Computed substitution energy and gap between filled and empty levels for point defects in crystals that contain platinum

Calculations with PBEsol in Quantum ESPRESSO have now been completed for 6 point defects in crystals that contain platinum, and the table presents the resulting substitution energy and gap between filled and empty levels.

| crystal | crystal structure | defect | substitution energy (eV) | gap between filled and empty levels (eV) |
|---|---|---|---|---|
| NaPt2Se3 | P6_3mc | Br-doped, cell of 24 atoms | 0.7 | 0.00 |
| PtSnS | P2_13 | N-doped, cell of 24 atoms | 3.4 | 0.00 |
| PtS | P4_2/mmc | P-doped, +1.5% biaxial strain in the (001) plane, cell of 32 atoms | 0.7 | 0.00 |
| PtP2 | Pa-3 | Ni-doped, cell of 24 atoms | 1.2 | 0.47 |
| PtSe2 | – | Hf-doped, sheet, cell of 36 atoms | -2.2 | 1.06 |
| Ca6PtO8 | Fm-3m | S-doped, cell of 60 atoms | 4.0 | 1.84 |

The values of substitution energy and gap between filled and empty levels do not appear to be related in any systematic way here.

The energies listed are for neutral defects, the atoms being exchanged with the pure elements.